**Calculated electron affinity, ionisation energy and mean nearest-neighbour distance for films that contain tin**

This table covers 11 films that contain tin. Listed are electron affinity, ionisation energy and mean nearest-neighbour distance, calculated at the PBEsol level with VASP 6.6.1.

```
crystal            crystal structure    film  electron affinity (eV)  ionisation energy (eV)  mean nearest-neighbour distance (Å)
Sn4PbSe5(110)                 I4/mmm   9.0 Å                   3.905                   4.083                                 2.91
Mg2Sn(110)              antifluorite  14.3 Å                   3.651                   3.779                                 2.89
SnPb2TeSe2(010)                 Imm2  12.4 Å                   3.643                   4.300                                 2.89
CdSnTe2(11-20)                  R-3m   8.7 Å                   4.390                   4.429                                 2.85
Cs2SnBrCl5(100)                 I4mm   7.4 Å                   4.408                   7.013                                 2.70
MgSnAs2(110)                   I-42d   4.3 Å                   4.196                   5.452                                 2.53
SrSnS3(010)                     Pnma   5.8 Å                   4.517                   6.131                                 2.52
WSnTe2S2(110)                   Imm2  10.7 Å                   4.808                   4.905                                 2.51
Sc2Ni2SnTe(11-20)                R3m   4.3 Å                   3.585                   3.821                                 2.42
SnO2(001)                     rutile   6.4 Å                   6.114                   6.940                                 1.99
ZrSnO4(001)                 I4_1/amd   3.4 Å                   5.569                   6.353                                 1.82
```

Ionisation energy is highest for Cs2SnBrCl5(100) (7.013 eV) and lowest for Mg2Sn(110) (3.779 eV). Crystals with a larger electron affinity mostly have a higher ionisation energy as well. An exception: WSnTe2S2(110) has an electron affinity of 4.808 eV against 4.408 eV for Cs2SnBrCl5(100), so the larger value, but an ionisation energy of 4.905 eV against 7.013 eV, which is lower. With almost equal electron affinity (4.390 eV, 4.408 eV), CdSnTe2(11-20) and Cs2SnBrCl5(100) still differ in ionisation energy, at 4.429 eV and 7.013 eV. The 4 crystals that contain tellurium have a mean ionisation energy of 4.364 eV. The others average 5.679 eV.